Below you'll find distance to the site's neighbours and substitution energy of 11 point defects in crystals that contain scandium, as calculated with PBEsol in VASP 6.6.1.

| crystal | crystal structure | defect | mean distance to neighbours (Å) | substitution energy (eV) |
|---|---|---|---|---|
| ScSbTe3 | – | Zn-doped, sheet, cell of 20 atoms | 3.222 | 2.91 |
| ScP | rock salt | Hf-doped, cell of 32 atoms | 2.608 | −0.01 |
| YSc2InN4 | I-4m2 | Ca-doped, cell of 32 atoms | 2.370 | 2.57 |
| YSc2N3 | I4/mmm | C-doped, cell of 30 atoms | 2.330 | 4.02 |
| YSc4N5 | R-3m | O-doped, cell of 30 atoms | 2.298 | −3.25 |
| Sc3Al2GaN6 | Cm | Hg-doped, cell of 24 atoms | 2.242 | 6.15 |
| Sc2AlInN4 | P2/m | Sn-doped, cell of 32 atoms | 2.229 | 3.54 |
| Sc3InN4 | I4/mmm | Ge-doped, cell of 32 atoms | 2.190 | 0.53 |
| Sc2AlN3 | P-3m1 | C-doped, cell of 24 atoms | 2.171 | 4.16 |
| ScN | rock salt | V-doped, cell of 32 atoms | 2.126 | 1.94 |
| ScAlO3 | R32 | Ga-doped, cell of 40 atoms | 2.021 | 2.85 |

Zn-doped ScSbTe3 has the largest distance to the site's neighbours here (3.222 Å), and Ga-doped ScAlO3 the smallest (2.021 Å). Comparing substitution energy with distance to the site's neighbours across the table, I don't see a clear pattern. Averaged over the 8 crystals that contain nitrogen, the distance to the site's neighbours is 2.244 Å, compared with 2.617 Å for the rest. Defect energies are for the neutral state, taking the pure elements as the source and sink of atoms.